**Volume per atom, formation energy and density of crystals of three elements**

This table lists volume per atom, formation energy and density for 14 crystals of three elements, all calculated with PBEsol in VASP.

| crystal | volume per atom (Å³) | formation energy (eV/atom) | density (g/cm³) |
|---|---|---|---|
| ZnGeB4 (Pmmm) | 9.487 | 0.417 | 5.288 |
| Mn3Fe8Co (R32) | 9.914 | −0.032 | 9.359 |
| Fe2NiW2 (Cmmm) | 12.300 | 0.075 | 14.528 |
| ReSnO5 (Amm2) | 13.903 | −1.449 | 6.567 |
| GdYN2 (P4/mmm) | 14.614 | −1.819 | 7.788 |
| Fe2Se2S (C2) | 14.749 | −0.403 | 6.793 |
| Y2AlN3 (R3) | 14.849 | −1.471 | 4.600 |
| Al2Cl3F3 (Fmmm) | 17.265 | −2.358 | 2.612 |
| TaSbO (P2_1/c) | 17.436 | −1.040 | 10.117 |
| IrRuSe4 (P2_1/c) | 17.628 | −0.390 | 9.564 |
| BaZrPt4 (F-43m) | 18.847 | −0.539 | 14.815 |
| NaAg4Bi2 (R-3m) | 22.691 | −0.033 | 9.121 |
| MgCuTe2 (P3m1) | 28.451 | −0.318 | 5.005 |
| Na2HgSe2 (I4/mmm) | 29.185 | −0.695 | 4.603 |

Na2HgSe2 has the largest volume per atom here, 29.185 Å³. At the other end is ZnGeB4, with 9.487 Å³. There's no obvious trend connecting volume per atom with formation energy in these data.